# Films that contain aluminium: work function and density of states near the Fermi level

The table below lists the work function and density of states near the Fermi level of 13 films that contain aluminium, calculated with PBEsol in GPAW 26.7.0.

```
crystal          crystal structure                     film  work function (eV)  DOS within 0.2 eV of the Fermi level (states/eV per atom)
Al3NiPtRh(100)                Amm2                    8.5 Å               4.863                                                      0.378
AlCuAg(010)                   Imm2                    4.8 Å               4.307                                                      0.403
MgAl2Cu2(010)                    –   9 Å, Mg at the surface               3.691                                                      0.413
AlGaPt2(110)                     –   9 Å, Ga at the surface               4.759                                                      0.438
CaAlPd2(110)                     –   9 Å, Ca at the surface               2.810                                                      0.450
Al3Ga2(010)                   Immm                   10.3 Å               4.260                                                      0.452
AlInPt(110)                      –   8 Å, In at the surface               4.399                                                      0.456
Al2Ni2Pt(0001)                   –  10 Å, Pt at the surface               4.578                                                      0.525
Al5Co2(110)                      –  10 Å, Co at the surface               4.668                                                      0.630
Ti2Al3Pt3(111)                   –   9 Å, Pt at the surface               4.457                                                      0.704
Al2GaCo2(11-20)               P3m1                    8.0 Å               4.741                                                      0.874
LaCeAl6(111)                     –  10 Å, La at the surface               3.213                                                      0.979
AlCo3(001)                       –   8 Å, Al at the surface               4.736                                                      1.166
```

Among these crystals, the largest work function belongs to Al3NiPtRh(100), at 4.863 eV, and the smallest to CaAlPd2(110), at 2.810 eV. No clear connection between work function and density of states near the Fermi level appears in these data. Taking only the 3 crystals that contain cobalt, the mean work function comes to 4.715 eV. The remaining crystals give 4.134 eV.